For 14 crystals of space group Amm2, the band gaps were calculated with HSEsol using VASP 6.6.1, and the results are collected below. Crystal structures were taken from earlier PBEsol relaxations. The mean atomic mass is taken from the formulas. It is not an output of the calculations.

```
crystal      band gap (eV)  mean atomic mass (u)
Na4CrSO8              4.21                  21.7
Mg2CrSO8              3.79                  21.7
NaLaTi2O6             3.41                  35.4
Sr2ZrTiO6             4.29                  41.0
Zr2HfTiO8             4.36                  44.7
KLaZr2O6              4.73                  45.6
Mg2ZnCdSeS3           2.54                  50.2
Zr2HfTiS8             1.66                  55.4
Mg2Cd2SeS3            2.60                  56.1
Sr2ZrPbO6             2.10                  57.0
Y3BiS2O4              3.23                  60.4
SrTaPbBiO6            2.26                  78.1
Zr2HfTiSe8            0.99                  86.7
HgPb3Te3Se            0.40                 160.5
```

HgPb3Te3Se sits at the bottom of the band gap range with 0.40 eV, and KLaZr2O6 at the top with 4.73 eV. In most cases, the larger the band gap, the lower the mean atomic mass. Compared with Mg2CrSO8, KLaZr2O6 has a larger band gap (4.73 eV versus 3.79 eV) and yet a higher mean atomic mass (45.6 u versus 21.7 u).

Calculations of this kind do not show whether all of these crystals can be made. Some of them exist only on paper.